## On the mean nearest-neighbour distance and density of crystals of space group R3m that contain phosphorus

The following table contains the mean nearest-neighbour distance and density of 16 crystals of space group R3m that contain phosphorus. These values were obtained by calculation with SevenNet-0, run in SevenNet. The mean atomic mass did not come from the calculations. It was obtained directly from the formula of each crystal.

| crystal | mean atomic mass (u) | mean nearest-neighbour distance (Å) | density (g/cm³) |
|---|---|---|---|
| Ga3PO7 | 32 | 1.7308 | 4.6 |
| Ga2In2As3P | 78 | 2.5284 | 5.0 |
| In5As2P3 | 82 | 2.5957 | 4.9 |
| Ga2In3AsP4 | 68 | 2.4742 | 4.6 |
| Al2Ga3P5 | 42 | 2.3832 | 3.3 |
| Ga7As6P | 69 | 2.4622 | 4.9 |
| In7As2P5 | 79 | 2.5886 | 4.8 |
| Ga2In3As2P3 | 73 | 2.5281 | 4.8 |
| Al4AsP3 | 34 | 2.3863 | 2.7 |
| AlGa6As5P2 | 63 | 2.4363 | 4.6 |
| Ga4AsP3 | 56 | 2.3862 | 4.3 |
| Ga2In2AsP3 | 67 | 2.4580 | 4.6 |
| AlInAsP | 62 | 2.4540 | 4.1 |
| Ga5As3P2 | 64 | 2.4185 | 4.7 |
| Al2SbP | 52 | 2.4477 | 3.5 |
| Al8Sb4AsP3 | 54 | 2.4565 | 3.6 |

The table showed a tendency for the mean atomic mass to be higher in crystals where the mean nearest-neighbour distance was larger. This tendency did not hold for Al8Sb4AsP3 and Ga5As3P2. Although Al8Sb4AsP3 had the larger mean nearest-neighbour distance (2.4565 Å against 2.4185 Å), its mean atomic mass of 54 u was lower than the 64 u of Ga5As3P2. Although their mean nearest-neighbour distance was almost identical, 2.3863 Å for Al4AsP3 and 2.3862 Å for Ga4AsP3, the two differed clearly in mean atomic mass, with 34 u against 56 u. The mean nearest-neighbour distance ranged from 1.7308 Å for Ga3PO7 to 2.5957 Å for In5As2P3.